The table below lists the effective electron mass and band gap of 7 crystals that contain rubidium, calculated with LDA (VWN) in FLEUR MaX-R8.1. All calculations start from geometries relaxed with PBEsol.

| crystal | electron mass (mₑ) | band gap (eV) |
|---|---|---|
| RbF (rock salt) | 0.456 | 5.40 |
| Rb2PdF6 (Fm-3m) | 2.452 | 2.18 |
| CsRbSnCl6 (F-43m) | 0.487 | 2.36 |
| RbBiSe2 (R-3m) | 0.161 | 0.99 |
| Rb2Ca2BrCl5 (Cmmm) | 0.397 | 4.36 |
| CsRbAgSbCl6 (F-43m) | 0.344 | 1.05 |
| RbBiTe2 (R-3m) | 0.131 | 0.98 |

Rb2PdF6 shows the largest effective electron mass, 2.452 mₑ, whereas RbBiTe2 shows the smallest, 0.131 mₑ. A larger effective electron mass generally goes together with a larger band gap in this table. Comparing Rb2PdF6 with RbF gives a counterexample. The effective electron mass is larger for Rb2PdF6 (2.452 mₑ against 0.456 mₑ), while the band gap is smaller (2.18 eV against 5.40 eV). It is known that LDA (VWN) tends to give band gaps below the measured values.